Formation energy and density of states near the Fermi level across crystals of space group P-3m1, computed values

The values in the table are computed ones: the formation energy and density of states near the Fermi level of 9 crystals of space group P-3m1, from PBE runs in GPAW 26.7.0. Unlike the other columns, the mean atomic mass needs no calculation. It follows from the formula.

| crystal | formation energy (eV/atom) | mean atomic mass (u) | DOS within 0.2 eV of the Fermi level (states/eV per atom) |
|---|---|---|---|
| Zr2TiN3 | −1.7055 | 45.39 | 0.36 |
| Ba2ZrVS6 | −1.5822 | 60.92 | 0.37 |
| Zr2TaN3 | −1.4751 | 67.57 | 0.38 |
| Co2PdSi6 | −0.3751 | 43.64 | 0.25 |
| In2NiPdSn4 | −0.1867 | 108.70 | 0.44 |
| HfRu2N3 | −0.1212 | 70.44 | 0.65 |
| NiCuTe2 | −0.0990 | 94.36 | 0.60 |
| Ru2Ge3 | −0.0975 | 84.01 | 0.52 |
| In2AgSn | 0.0535 | 114.05 | 0.43 |

Crystals with a higher formation energy tend to have a higher mean atomic mass as well, though this is not a strict rule. Compare Co2PdSi6 with Ba2ZrVS6. Although Co2PdSi6 has a higher formation energy (−0.3751 eV/atom versus −1.5822 eV/atom), its mean atomic mass is lower (43.64 u versus 60.92 u). The mean formation energy is −1.5876 eV/atom among the 3 crystals that contain zirconium and −0.1377 eV/atom among the rest. In the formation energy column the two ends are In2AgSn and Zr2TiN3: In2AgSn has the highest formation energy with 0.0535 eV/atom, and Zr2TiN3 the lowest formation energy with −1.7055 eV/atom.